The table below lists the density of states near the Fermi level and maximum shift of a host atom of 14 silicon vacancies, all calculated with PBEsol in the unnamed plane-wave code.

```
crystal    crystal structure                                                                 defect  DOS within 0.4 eV of the Fermi level (states/eV per atom)  max. shift of a host atom (Å)
PtSi                    Pnma    Si vacancy, −2% biaxial strain in the (001) plane, cell of 31 atoms                                                       0.23                          0.157
TaSi2C3                 P3m1                             Si vacancy (site 2 of 4), cell of 47 atoms                                                       0.24                          0.506
CaSi2                   R-3m                             Si vacancy (site 2 of 2), cell of 23 atoms                                                       0.27                          0.115
ThSiS                 I4/mmm                                           Si vacancy, cell of 29 atoms                                                       0.30                          0.151
ZrTiSi4                 Amm2                             Si vacancy (site 1 of 4), cell of 29 atoms                                                       0.30                          0.294
TiTaSi4                 Amm2                             Si vacancy (site 2 of 4), cell of 29 atoms                                                       0.32                          0.273
NiSi2                 I4/mcm  Si vacancy, +0.8% biaxial strain in the (001) plane, cell of 23 atoms                                                       0.33                          0.193
TaW2Si6                 C2/m              Si vacancy (next to 5 Si, 3 Ta and 2 W), cell of 26 atoms                                                       0.34                          0.085
W2MoSi6                 C2/m              Si vacancy (next to 2 Mo, 5 Si and 3 W), cell of 26 atoms                                                       0.35                          0.113
Ti8Si5Ge3               P2/m                             Si vacancy (site 4 of 4), cell of 31 atoms                                                       0.66                          0.137
Ti8Si7Ge                Pmmm                             Si vacancy (site 1 of 5), cell of 31 atoms                                                       0.67                          0.092
Ti6SiGe2               P-62m                                           Si vacancy, cell of 53 atoms                                                       0.77                          0.336
ThFe2Si2              I4/mmm                                           Si vacancy, cell of 24 atoms                                                       0.81                          0.222
LaFeSi                P4/nmm                                           Si vacancy, cell of 23 atoms                                                       1.03                          0.131
```

Neither a rising nor a falling tendency of the density of states near the Fermi level with the maximum shift of a host atom can be made out in these data. Taking the 3 crystals that contain tantalum as one group, their mean maximum shift of a host atom comes to 0.288 Å, against 0.176 Å for all other crystals in the table. The two ends of the range in maximum shift of a host atom are marked by the Si vacancy in TaSi2C3, with 0.506 Å, and by the Si vacancy in TaW2Si6, with 0.085 Å.